This section looks at 18 films with (100) faces that contain silicon. For each of them, the mean nearest-neighbour distance and surface energy were calculated with PET-MAD-S 1.6, using UPET 0.3.1.

```
crystal	crystal structure	film	mean nearest-neighbour distance (Å)	surface energy (J/m²)
TiNiSi2(100)	Pmn2_1	5.7 Å	2.39	1.61
TiTaSi2Ge2(100)	C2	8.5 Å	2.54	1.78
PtSi(100)	Pnma	8.4 Å	2.39	1.52
ZrSi(100)	Pnma	6.9 Å	2.56	2.57
Pt2SiGe(100)	Pmma	7.4 Å	2.46	0.65
SiGeO4(100)	Pmn2_1	7.0 Å	1.76	2.51
Ti2SiSn(100)	Pmn2_1	5.7 Å	2.63	1.59
LaCu2Si2(100)	I4/mmm	6.2 Å	2.51	1.44
Si2Ge3C(100)	Imm2	5.4 Å	2.13	1.07
TiNbSi4(100)	Pmma	7.1 Å	2.47	1.80
Si2SnC3(100)	Imm2	9.7 Å	1.89	2.42
ZrTiSi2(100)	Pmn2_1	7.4 Å	2.50	1.98
Zr3Si(100)	P4_2/n	10.9 Å	2.74	1.97
SrCdSi3(100)	I4mm	4.6 Å	2.64	0.49
SnSiO4(100)	I-4	5.3 Å	1.69	0.62
ZnSiN2(100)	Pna2_1	7.9 Å	1.74	2.04
ZrTiSi3Ge(100)	C2	6.5 Å	2.54	1.59
TaWSi4(100)	C2/m	4.0 Å	2.51	1.94
```

No clear tendency links the mean nearest-neighbour distance to the surface energy in these results. Although the mean nearest-neighbour distance of Pt2SiGe(100) (2.46 Å) is almost equal to that of ZrTiSi2(100) (2.50 Å), the surface energy differs clearly: 0.65 J/m² against 1.98 J/m².